### Calculated Fermi velocity and density of states near the Fermi level of crystals of two elements

Listed below are 9 crystals of two elements together with their Fermi velocity and density of states near the Fermi level, as calculated with RPBE in PySCF 2.15.1. All structures were first relaxed with PBE and then used as they were. It should be kept in mind that the mean atomic mass follows from the formula alone and is not a computed result.

| crystal | structure | mean Fermi velocity (×10⁵ m/s) | DOS within 0.2 eV of the Fermi level (states/eV per atom) | mean atomic mass (u) |
|---|---|---|---|---|
| Si3C | R3m | 6.46 | 0.174 | 24.07 |
| SiC | WC type | 10.82 | 0.290 | 20.05 |
| SiPb | I-4m2 | 11.66 | 0.484 | 117.64 |
| SiPb | CsCl type | 12.21 | 0.603 | 117.64 |
| FePd3 | Cu3Au type | 3.27 | 0.767 | 93.78 |
| AlRu | CsCl type | 5.47 | 0.809 | 64.03 |
| HfRh3 | Cu3Au type | 4.22 | 0.898 | 121.81 |
| ReMo | P3m1 | 3.76 | 1.113 | 141.08 |
| ErSb | rock salt | 0.38 | 8.446 | 144.51 |

The Fermi velocity is highest for SiPb (CsCl type) (12.21 ×10⁵ m/s) and lowest for ErSb (0.38 ×10⁵ m/s). The Fermi velocity and the density of states near the Fermi level broadly run against each other: where the Fermi velocity is higher, the density of states near the Fermi level is usually lower. The tendency breaks down for SiPb (CsCl type) and Si3C: SiPb (CsCl type) has the higher Fermi velocity of the two (12.21 ×10⁵ m/s against 6.46 ×10⁵ m/s), yet its density of states near the Fermi level (0.603 states/eV per atom) is higher than that of Si3C (0.174 states/eV per atom). For HfRh3 and FePd3, the Fermi velocity values are 4.22 ×10⁵ m/s and 3.27 ×10⁵ m/s, respectively, so HfRh3 has the higher Fermi velocity. Its density of states near the Fermi level of 0.898 states/eV per atom is nevertheless higher than the 0.767 states/eV per atom of FePd3, which again goes against the tendency. For the 4 crystals that contain silicon, the Fermi velocity averages 10.29 ×10⁵ m/s. The other crystals in the table average 3.42 ×10⁵ m/s.